Below you'll find the distance to the site's neighbours and change in volume per atom of 15 bismuth-doped crystals. Everything was calculated in tblite at the GFN1-xTB level.

```
crystal   crystal structure                                                               defect  mean distance to neighbours (Å)  change in volume (%)
WSeS                  P-6m2                                           Bi-doped, cell of 24 atoms                             2.59                   5.7
AlGa2As3               Imm2    Bi-doped, −1% biaxial strain in the (001) plane, cell of 30 atoms                             2.63                   2.6
SiGe4                  R-3m                                           Bi-doped, cell of 30 atoms                             2.70                   1.9
SiGe                 P2_1/m  Bi-doped, −1.2% biaxial strain in the (001) plane, cell of 32 atoms                             2.68                   1.7
SiGeSn                 P3m1                                           Bi-doped, cell of 36 atoms                             2.74                   1.6
Ge                    Pm-3m                                           Bi-doped, cell of 32 atoms                             2.82                   1.6
InP             zinc blende                                           Bi-doped, cell of 32 atoms                             2.70                   1.5
Si4Ge7Sn               P3m1                                           Bi-doped, cell of 36 atoms                             2.78                   1.5
SiGe3                  R-3m   Bi-doped, +1% biaxial strain in the (0001) plane, cell of 32 atoms                             2.69                   1.3
GaAlAs2                  Cm  Bi-doped, −0.8% biaxial strain in the (100) plane, cell of 32 atoms                             2.64                   1.3
Si5SnC6                  Cm                                           Bi-doped, cell of 48 atoms                             2.20                   0.7
BeTe               wurtzite                                           Bi-doped, cell of 36 atoms                             2.48                   0.5
Si4Ge3Sn                R3m                                           Bi-doped, cell of 32 atoms                             2.65                   0.4
Si7Sn3                  R3m                                           Bi-doped, cell of 40 atoms                             2.67                   0.2
MoSe2              P6_3/mmc   Bi-doped, +3% biaxial strain in the (0001) plane, cell of 24 atoms                             2.65                  -1.4
```

Between distance to the site's neighbours and change in volume per atom there's no clear relation in this table. The distance to the site's neighbours of Bi-doped AlGa2As3 is 2.63 Å, that of Bi-doped MoSe2 is 2.65 Å, so hardly any difference. Their change in volume per atom, though, is 2.6 % versus -1.4 %.